**A look at crystals that contain lead through their density, density of states near the Fermi level and formation energy**

None of the numbers in this table were measured. They are the density, density of states near the Fermi level and formation energy of 11 crystals that contain lead, computed with PBEsol in VASP 6.6.1.

```
crystal	density (g/cm³)	DOS within 0.2 eV of the Fermi level (states/eV per atom)	formation energy (eV/atom)
InCuPtPb (F-43m)	12.85	0.5	0.0565
In3Pb5 (P3m1)	10.08	0.6	0.0178
HfCuPbO4 (I4mm)	9.33	0.1	-1.9433
GePb5C4 (R3m)	9.27	0.2	1.3041
InPbO2 (P4/mmm)	9.13	0.3	-0.9108
InPbTe2 (P4/mmm)	7.59	0.4	-0.3009
Al2SnPbO6 (Fm-3m)	7.58	0.5	-1.9296
ZrV2PbO6 (Fm-3m)	7.56	0.6	-2.0853
CuPbAs (P4_2/mmc)	7.41	0.2	0.2742
GePbC2 (R3m)	7.29	0.3	1.0000
La2MgPb (P6_3/mmc)	7.01	0.8	-0.2258
```

The highest formation energy belongs to GePb5C4 (1.3041 eV/atom), while ZrV2PbO6 has the lowest (−2.0853 eV/atom). Among these crystals, no consistent link between the formation energy and the density of states near the Fermi level stands out. Although HfCuPbO4 and Al2SnPbO6 share almost the same formation energy, −1.9433 eV/atom and −1.9296 eV/atom, the density of states near the Fermi level of HfCuPbO4 is 0.1 states/eV per atom and that of Al2SnPbO6 is 0.5 states/eV per atom. If we separate the 4 crystals that contain oxygen from the rest, the mean formation energy comes to −1.7172 eV/atom for that group and 0.3037 eV/atom for the others.